### On the formation energy, mean nearest-neighbour distance and density of crystals that contain tantalum

In this table you will find 12 crystals that contain tantalum. I computed their formation energy, mean nearest-neighbour distance and density with r2SCAN, running VASP. The mean atomic mass in the table is not a result of the calculations. It follows directly from the formula.

```
crystal      structure  mean atomic mass (u)  formation energy (eV/atom)  mean nearest-neighbour distance (Å)  density (g/cm³)
TaNbVN3           P3m1                 61.14                      −1.094                                2.162             10.0
Ta2Mo4CN5         P3m1                 68.98                      −0.607                                2.186             11.0
Ta3Nb2C5        I4/mmm                 78.87                      −0.669                                2.234             11.6
TiTaNb2Ru8         R3m                101.93                      −0.083                                2.673             11.0
TaRuC2             P-6                 76.51                       0.349                                2.095             11.3
Ti2Ta2AlRu5       Amm2                 99.00                      −0.713                                2.642             11.1
Ti2TaSiC4         P3m1                 44.10                      −0.246                                1.976              5.8
Ta3NbP4           P3m1                 94.96                      −0.182                                2.406              8.0
TaNb5As6          Amm2                 91.25                      −0.767                                2.625              8.6
TiTaNbCN2           Pm                 60.29                      −1.071                                2.095              8.8
TaVCN            P-6m2                 64.48                      −0.832                                2.044              9.2
TiTaC              R3m                 80.28                      −0.679                                2.131              9.8
```

The mean nearest-neighbour distance ranges from 1.976 Å for Ti2TaSiC4 up to 2.673 Å for TiTaNb2Ru8. Broadly, I see mean nearest-neighbour distance and mean atomic mass rising and falling together here, in the sense that a larger mean nearest-neighbour distance tends to come with a higher mean atomic mass. Not every pair fits. For TaNbVN3 and TaRuC2 the mean nearest-neighbour distance is 2.162 Å and 2.095 Å, the mean atomic mass 61.14 u and 76.51 u, so TaNbVN3 has the lower mean atomic mass in spite of its larger mean nearest-neighbour distance. Likewise, Ta2Mo4CN5 has a larger mean nearest-neighbour distance than TiTaC, at 2.186 Å compared with 2.131 Å, while its mean atomic mass, 68.98 u, is lower than that of TiTaC, which is 80.28 u.